Below are the volume per atom and density of 9 crystals of space group I4/mmm. The values come from PBE+D3 calculations done in VASP, not from measurement. The column with the mean atomic mass needs no calculation, since the formula fixes it.

| crystal | mean atomic mass (u) | volume per atom (Å³) | density (g/cm³) |
|---|---|---|---|
| Cd3Br4F2 | 77.2 | 30.56 | 4.20 |
| Cd3Cl4F2 | 57.4 | 27.87 | 3.42 |
| In | 114.8 | 26.55 | 7.18 |
| SrAg2Si2 | 71.9 | 19.94 | 5.99 |
| BaLa2Cu2O6 | 58.0 | 14.13 | 6.82 |
| La2Cu2PbO6 | 64.4 | 13.58 | 7.87 |
| SrLa2Cu2O6 | 53.5 | 13.39 | 6.64 |
| CaLa2Cu2O6 | 49.2 | 12.77 | 6.40 |
| Mg3Zn2O5 | 28.4 | 9.60 | 4.91 |

Of all entries, Cd3Br4F2 has the largest volume per atom (30.56 Å³), while Mg3Zn2O5 has the smallest (9.60 Å³). The volume per atom and the mean atomic mass broadly follow each other in this table: where one is larger, the other is mostly higher. An example that does not fit is Cd3Cl4F2, whose volume per atom (27.87 Å³) is larger than that of SrAg2Si2 (19.94 Å³), although its mean atomic mass (57.4 u) is lower than that of SrAg2Si2 (71.9 u). For CaLa2Cu2O6 12.77 Å³, SrLa2Cu2O6 13.39 Å³, BaLa2Cu2O6 14.13 Å³, where one element moves down a group, the volume per atom rises at every step.